## Calculated values of electron affinity, ionisation energy and band gap across sheets that contain selenium

Using PBEsol+D3(BJ) as implemented in PySCF 2.15.1, we computed the electron affinity, ionisation energy and band gap of 8 sheets that contain selenium. The table below summarizes these values. Before these calculations, the structures had been relaxed with PBE+D3(BJ).

```
crystal                         form  electron affinity (eV)  ionisation energy (eV)  band gap (eV)
GeSnSe2S2                   2 layers                    5.59                    5.76           0.17
SnSeS                   single layer                    5.31                    6.19           0.87
Bi2Se3                      2 layers                    5.15                    5.61           0.47
In2SeS                      2 layers                    4.72                    5.83           1.11
InSe                    single layer                    4.43                    5.99           1.56
BiSb3Te4Se2             single layer                    4.37                    5.05           0.68
Al2SeS                      2 layers                    4.16                    5.76           1.60
GaSe         turned 180°, Se over Ga                    4.04                    5.43           1.39
```

As a rule, though not without exceptions, a larger band gap goes along with a smaller electron affinity in this set. An exception is In2SeS: its band gap is larger than that of BiSb3Te4Se2 (1.11 eV against 0.68 eV), yet its electron affinity is larger (4.72 eV against 4.37 eV). The largest band gap in the table belongs to Al2SeS (1.60 eV), and the smallest belongs to GeSnSe2S2 (0.17 eV).